For 8 crystals that contain antimony, the formation energy and volume per atom were calculated with LDA in VASP 6.6.1 and are given in the table. Values of the mean atomic mass derive from the formula rather than from the calculations.

| crystal | structure | mean atomic mass (u) | formation energy (eV/atom) | volume per atom (Å³) |
|---|---|---|---|---|
| Ga3SbAsP | Imm2 | 72.8 | -0.24 | 23.024 |
| Ga5InSbAs5 | P3m1 | 80.0 | -0.22 | 23.941 |
| BeGeSb2 | R3m | 81.3 | 0.11 | 24.483 |
| GaInSbP | P3m1 | 84.3 | -0.17 | 26.216 |
| In2SbAs | R3m | 106.6 | -0.12 | 30.560 |
| Cd2SbBr | P3m1 | 106.6 | -0.27 | 32.627 |
| MgHfSb2 | R-3m | 111.6 | -0.36 | 24.193 |
| GaIn6Sb7 | R3 | 115.1 | -0.09 | 32.786 |

Among the crystals listed, the volume per atom is largest for GaIn6Sb7 at 32.786 Å³ and smallest for Ga3SbAsP at 23.024 Å³. Where the mean atomic mass is higher, the volume per atom is usually larger too. An exception is MgHfSb2: its mean atomic mass is higher than that of GaInSbP (111.6 u against 84.3 u), yet its volume per atom is smaller (24.193 Å³ against 26.216 Å³).